### Volume per atom and formation energy across crystals that contain cobalt

This entry covers 8 crystals that contain cobalt. Their volume per atom and formation energy come from MACE-MPA-0 calculations run in MACE 0.3.16. Unlike the other columns, the mean atomic mass is not computed but simply read off from the formula.

```
crystal,volume per atom (Å³),mean atomic mass (u),formation energy (eV/atom)
Co2Ir (I4/mcm),13.460,103,0.408
InCoAgSb (Pmn2_1),20.220,101,0.086
Co2NiCu3Ir2 (P2),12.399,94,0.111
CoAg (R-3m),14.642,83,0.445
Co2Cu3Ag (Pm),12.689,69,0.213
Co6NiAg (P-6m2),11.813,65,0.206
CoNi (NiAs type),10.969,59,0.007
MnFe3Co2 (Cmmm),11.505,57,0.027
```

The mean atomic mass mostly rises along with the volume per atom. InCoAgSb and Co2Ir go against this: InCoAgSb has a volume per atom of 20.220 Å³ and Co2Ir one of 13.460 Å³, but the mean atomic mass is 101 u for InCoAgSb and 103 u for Co2Ir, so that of InCoAgSb is lower. InCoAgSb has the largest volume per atom in the table, at 20.220 Å³, and CoNi the smallest, at 10.969 Å³.